We calculate the minimum direct gaps of 9 crystals that contain nitrogen with PBEsol in CP2K and collect the values in the table below. The structures come from a prior relaxation with r2SCAN. The mean atomic mass is not a result of the calculations but follows from the formula.

\begin{tabular}{lrr}
\hline
crystal & minimum direct gap (eV) & mean atomic mass (u) \\
\hline
AlIn5N6 (R3) & 0.24 & 57.1 \\
Ga5InN6 (P3m1) & 0.74 & 45.6 \\
ZnAl2SnN4 (Pm) & 0.95 & 36.8 \\
LaZrNO2 (Pmma) & 1.17 & 55.2 \\
Na3V6N11 (P4bm) & 1.19 & 26.4 \\
Y2ScIn3N6 (C2) & 1.25 & 54.3 \\
ZrSi3Ge2N8 (C2) & 1.87 & 30.9 \\
Li5NCl2 (R-3m) & 2.02 & 15.0 \\
Si3Ge3N8 (P-6) & 3.29 & 29.6 \\
\hline
\end{tabular}

Si3Ge3N8 has the largest minimum direct gap in the table, 3.29 eV, and AlIn5N6 the smallest, 0.24 eV. A higher mean atomic mass tends to go with a smaller minimum direct gap. Compare LaZrNO2 with Ga5InN6: LaZrNO2 has the higher mean atomic mass (55.2 u versus 45.6 u) but the larger minimum direct gap (1.17 eV versus 0.74 eV). Averaged over the 3 crystals that contain indium, the minimum direct gap is 0.74 eV. The remaining crystals average 1.75 eV.